Results for Fermi velocity and volume per atom of crystals with the bcc structure

This table contains 9 crystals with the bcc structure. Their Fermi velocity and volume per atom were computed in GPAW with RPBE.

| crystal | mean Fermi velocity (×10⁵ m/s) | volume per atom (Å³) |
|---|---|---|
| Ni | 2.7 | 11.28 |
| Ru | 3.5 | 14.41 |
| V | 3.8 | 13.89 |
| Fe | 3.8 | 11.80 |
| Nb | 5.4 | 18.33 |
| Ta | 5.7 | 18.62 |
| Mo | 7.6 | 15.97 |
| W | 7.9 | 16.30 |
| Sb | 13.8 | 27.66 |

The highest Fermi velocity in the table is found for Sb (13.8 ×10⁵ m/s), the lowest for Ni (2.7 ×10⁵ m/s). A tendency is seen for the Fermi velocity to rise with the volume per atom: a larger volume per atom mostly goes with a higher Fermi velocity. This tendency is not followed by Nb and Mo. Although Nb has the larger volume per atom (18.33 Å³, compared with 15.97 Å³ for Mo), its Fermi velocity of 5.4 ×10⁵ m/s is lower than the 7.6 ×10⁵ m/s of Mo. A deviation of the same kind is observed for Ta relative to W. The volume per atom of Ta is larger, at 18.62 Å³ against 16.30 Å³, but a lower Fermi velocity is obtained for it (5.7 ×10⁵ m/s against 7.9 ×10⁵ m/s).